Results for crystals that contain aluminium: densities of states near the Fermi level

The table below lists the densities of states near the Fermi level of 13 crystals that contain aluminium, as they were calculated with r2SCAN in VASP 6.6.1. The atomic positions and cells had been relaxed with PBE before the present calculations were made. The mean atomic mass was derived from the formula of each crystal rather than from the calculations.

| crystal | structure | mean atomic mass (u) | DOS within 0.2 eV of the Fermi level (states/eV per atom) |
|---|---|---|---|
| TiAl2Co | P3m1 | 40 | 0.63 |
| Al6CoAu | P-6m2 | 52 | 0.51 |
| Zr2Al3Tl3 | P-4m2 | 110 | 0.48 |
| Ta3Al5 | Pmmm | 85 | 0.45 |
| Ti4AlW2Sn | R-3m | 88 | 0.44 |
| AlW6Si | Pm-3 | 145 | 0.44 |
| RbLaAl2Ge2 | Pmm2 | 71 | 0.41 |
| KHf2AlO6 | Fm-3m | 52 | 0.39 |
| Hf4Al2CN | P-3m1 | 99 | 0.34 |
| Al2AgPdSn2 | P-6m2 | 84 | 0.31 |
| Ti4AlInC2 | P-6m2 | 45 | 0.31 |
| AlCu | R-3m | 45 | 0.30 |
| Al2Cu2Ag | R3m | 58 | 0.27 |

The density of states near the Fermi level ranged from 0.27 states/eV per atom for Al2Cu2Ag to 0.63 states/eV per atom for TiAl2Co. In this table, knowing the density of states near the Fermi level of a crystal said little about its mean atomic mass.